## Volumes per atom in crystals that contain titanium from calculations

This table lists the volumes per atom of 11 crystals that contain titanium. The values were calculated with PET-MAD-S 1.6+D3(BJ) in UPET 0.3.1. The mean atomic mass is not a calculated result. It follows directly from the chemical formula.

| crystal | mean atomic mass (u) | volume per atom (Å³) |
|---|---|---|
| ZrTiPb2O6 (Imm2) | 64.95 | 13.370 |
| BaLa2TiO6 (R32) | 55.90 | 17.578 |
| Ba4ZrTi3O12 (Im-3m) | 48.81 | 13.127 |
| SrTi2PbO6 (Fm-3m) | 48.65 | 11.910 |
| Ti2AsPCl2 (Pm) | 45.42 | 20.310 |
| La2Ti2O7 (Fd-3m) | 44.14 | 12.755 |
| ZrTiO4 (Pmma) | 33.85 | 12.763 |
| ZrTiO4 (P2_1) | 33.85 | 10.614 |
| Ti3Cu2P6TeO24 (R3) | 26.89 | 12.601 |
| TiSi4GeN8 (F-43m) | 24.64 | 8.860 |
| TiSiO4 (Cmmm) | 23.32 | 8.998 |

When the mean atomic mass is higher, the volume per atom is usually larger too. Comparing SrTi2PbO6 and ZrTiO4 (Pmma) shows an exception. The mean atomic mass is higher for SrTi2PbO6 (48.65 u) than for ZrTiO4 (Pmma) (33.85 u). The volume per atom, however, is smaller for SrTi2PbO6 (11.910 Å³) than for ZrTiO4 (Pmma) (12.763 Å³). ZrTiPb2O6 and Ti2AsPCl2 are another exception. ZrTiPb2O6 has the higher mean atomic mass, with 64.95 u against 45.42 u. Still, its volume per atom of 13.370 Å³ is smaller than the 20.310 Å³ of Ti2AsPCl2. Of all crystals in the table, Ti2AsPCl2 has the largest volume per atom, at 20.310 Å³. TiSi4GeN8 has the smallest volume per atom, at 8.860 Å³.